Values of density of states near the Fermi level and lattice parameter a for crystals of space group R-3m that contain tellurium

The 7 crystals of space group R-3m that contain tellurium below are listed with their density of states near the Fermi level and lattice parameter a, computed by LDA in SIESTA 5.4.2. Mean atomic masses are derived from the formulas, not from the calculations.

| crystal | mean atomic mass (u) | DOS within 0.2 eV of the Fermi level (states/eV per atom) | a (Å) |
|---|---|---|---|
| InPbTe | 149.9 | 0.2 | 4.4713 |
| In3Te4 | 122.1 | 0.2 | 4.2605 |
| Pt3Te4 | 156.5 | 0.3 | 3.9789 |
| Hg2TeS | 140.2 | 0.5 | 3.9798 |
| GaPbTe | 134.8 | 0.5 | 3.9125 |
| AlPbTe | 120.6 | 0.5 | 3.9057 |
| TaTe2 | 145.4 | 0.6 | 3.6172 |

Extremes of lattice parameter a: maximum 4.4713 Å (InPbTe), minimum 3.6172 Å (TaTe2). A higher density of states near the Fermi level mostly goes with a smaller lattice parameter a in these crystals. A deviation: Hg2TeS has density of states near the Fermi level 0.5 states/eV per atom and lattice parameter a 3.9798 Å, while Pt3Te4 has density of states near the Fermi level 0.3 states/eV per atom and lattice parameter a 3.9789 Å. Although the density of states near the Fermi level of Hg2TeS is higher, its lattice parameter a is larger. In the series AlPbTe 3.9057 Å, GaPbTe 3.9125 Å, InPbTe 4.4713 Å, only one element changes, descending its group, and the lattice parameter a rises at every step.